Table of lattice parameter a and effective hole mass for crystals of space group P3m1 that contain selenium

We calculated lattice parameter a and effective hole mass for 10 crystals of space group P3m1 that contain selenium. The method was rev-vdW-DF2. The program was Quantum ESPRESSO. The results are listed below.

| crystal | a (Å) | hole mass (mₑ) |
|---|---|---|
| ZrSn2Se3S3 | 3.750 | 0.6 |
| Al4Se3S | 3.717 | 0.5 |
| Mo2Te3Se | 3.486 | 1.6 |
| Mo2TeSe3 | 3.362 | 1.2 |
| Ge3Te2Se | 4.129 | 0.2 |
| GaInSe2 | 3.914 | 0.1 |
| Mo2TeSeS2 | 3.294 | 1.1 |
| ZnPbSe2 | 4.029 | 0.5 |
| WMo3Te3Se5 | 3.393 | 1.3 |
| Mo4Te7Se | 3.517 | 1.5 |

The lattice parameter a ranges from 3.294 Å for Mo2TeSeS2 to 4.129 Å for Ge3Te2Se. A larger effective hole mass tends to go with a smaller lattice parameter a.

Mo2Te3Se and Mo2TeSeS2 are one exception to this. The effective hole mass of Mo2Te3Se is larger (1.6 mₑ against 1.1 mₑ). Its lattice parameter a is larger (3.486 Å against 3.294 Å). The tendency also fails for Mo4Te7Se and Mo2TeSe3. Mo4Te7Se has the larger effective hole mass of the two, with 1.5 mₑ compared to 1.2 mₑ. Its lattice parameter a of 3.517 Å is nevertheless larger than the 3.362 Å of Mo2TeSe3. For the 5 crystals that contain molybdenum, the lattice parameter a averages 3.410 Å. For all others it averages 3.908 Å.